Distance to the site's neighbours and density of states near the Fermi level in a set of point defects in crystals that contain palladium

We calculated the distance to the site's neighbours and density of states near the Fermi level of 18 point defects in crystals that contain palladium with LDA, using VASP 6.6.1. The table shows the results.

```
crystal	crystal structure	defect	mean distance to neighbours (Å)	DOS within 0.4 eV of the Fermi level (states/eV per atom)
Ag2Au2PdSb	P-4m2	25% Cd	2.809	0.4
LaPd2Sb2	P4/nmm	K-doped, cell of 30 atoms	3.553	0.4
PdSe2	Pa-3	6.25% As	2.495	0.5
NiPd	R-3m	6.25% Al	2.625	1.4
TiPdPt2Si4	Pm	6.25% Sb	2.705	0.5
Cu7Pd	Pmmm	7.14% Cd	2.634	0.3
NiPdSi	P-62m	Sn-doped, cell of 27 atoms	2.589	0.2
Pd	fcc	Sb-doped, cell of 27 atoms	2.736	1.4
PdSb	NiAs type	Sn-doped, cell of 32 atoms	2.725	0.4
PdTeSe	P3m1	P-doped, cell of 27 atoms	2.453	0.4
AuPd	R-3m	Zn-doped, cell of 32 atoms	2.750	0.6
ZnBe4Pd	F-43m	Al-doped, cell of 24 atoms	2.548	0.1
PdPt3Si4	Pm	16.7% Co, +1.5% biaxial strain in the (010) plane	2.576	0.3
PdPt3Si2Ge2	Pm	25% Al	2.638	0.2
Pd3PtSi2Ge2	Pm	25% Pb	2.774	0.3
CoPdO2	R-3m	25% Fe	1.875	0.5
Co2Pd	CdI2 type	Fe-doped, cell of 27 atoms	2.536	1.1
In2Pd8Se	P4/mmm	25% Sn	2.789	0.4
```

The density of states near the Fermi level does not follow the distance to the site's neighbours in any clear way for these crystals.